We ran r2SCAN+rVV10 calculations in VASP on 8 point defects in crystals that contain selenium and collected their change in volume per atom and maximum gap near the Fermi level in the table below.

| crystal | crystal structure | defect | change in volume (%) | max. gap near the Fermi level (eV) |
|---|---|---|---|---|
| WSe2 | P6_3/mmc | Si-doped, cell of 24 atoms | -0.03 | 0.283 |
| GeSnSeS | Pm | 25% Bi | 2.71 | 0.323 |
| InSe | R3m | 7.14% Au | -0.37 | 0.328 |
| HgSe | P3_221 | Sn-doped, cell of 24 atoms | -0.48 | 0.376 |
| Ge2Sn2Se3S | Pm | 8.33% As | -1.57 | 0.408 |
| GeSnSe2 | Pmn2_1 | 25% Al | -1.75 | 0.435 |
| MoSeS | R3m | 25% Cl | -1.94 | 0.702 |
| Bi2SeO5 | Aem2 | Hf-doped, cell of 32 atoms | -2.90 | 2.592 |

- The largest maximum gap near the Fermi level belongs to Hf-doped Bi2SeO5, with 2.592 eV, and the smallest maximum gap near the Fermi level to Si-doped WSe2, with 0.283 eV.
- On the whole, the change in volume per atom goes down as the maximum gap near the Fermi level goes up. Expect some exceptions.
- An exception to watch for is GeSnSeS with 25% Bi. Its maximum gap near the Fermi level of 0.323 eV is above the 0.283 eV of Si-doped WSe2, and still its change in volume per atom (2.71 %) is larger than that of Si-doped WSe2 (-0.03 %).
- The maximum gap near the Fermi level barely differs between GeSnSeS with 25% Bi (0.323 eV) and InSe with 7.14% Au (0.328 eV). The change in volume per atom does: 2.71 % against -0.37 %.